## Results for crystals that contain oxygen: band gaps

For 11 crystals that contain oxygen, the band gaps were calculated with PBE0, using Quantum ESPRESSO. The values are collected below. Structural relaxation was done first, with PBEsol, and the calculations here were run on the resulting structures. Unlike the other columns, the mean atomic mass comes from the formula, not from the calculations.

```
crystal             mean atomic mass (u)  band gap (eV)
Ta2O5 (Pbam)                       63.13          4.777
Ba2HfTiO6 (P4/mmm)                 59.70          4.622
Cu3AgO2 (R-3m)                     55.08          2.518
Ba2NaBrO6 (Fm-3m)                  47.35          3.289
LuYAl2O6 (P-3m1)                   41.38          6.206
TaNb2VO10 (Cm)                     41.26          3.072
Sc2TaNbO8 (P2)                     40.98          5.961
BaCO3 (R-3c)                       39.47          6.904
SrCO3 (R-3c)                       29.53          7.424
SiO2 (P4_12_12)                    20.03          8.175
BPO4 (I-4)                         17.63         10.133
```

No crystal here has a band gap above that of BPO4, which is 10.133 eV, and none has one below that of Cu3AgO2, which is 2.518 eV. On the whole, the band gap falls as the mean atomic mass rises: where the mean atomic mass is higher, the band gap tends to be smaller.

Ta2O5 and TaNb2VO10 go the other way. Although the mean atomic mass of Ta2O5 is higher (63.13 u versus 41.26 u), its band gap of 4.777 eV is larger than the 3.072 eV found for TaNb2VO10. With a mean atomic mass of 41.38 u for LuYAl2O6 and 41.26 u for TaNb2VO10, the two are close in mean atomic mass. Their band gaps, 6.206 eV and 3.072 eV, are not.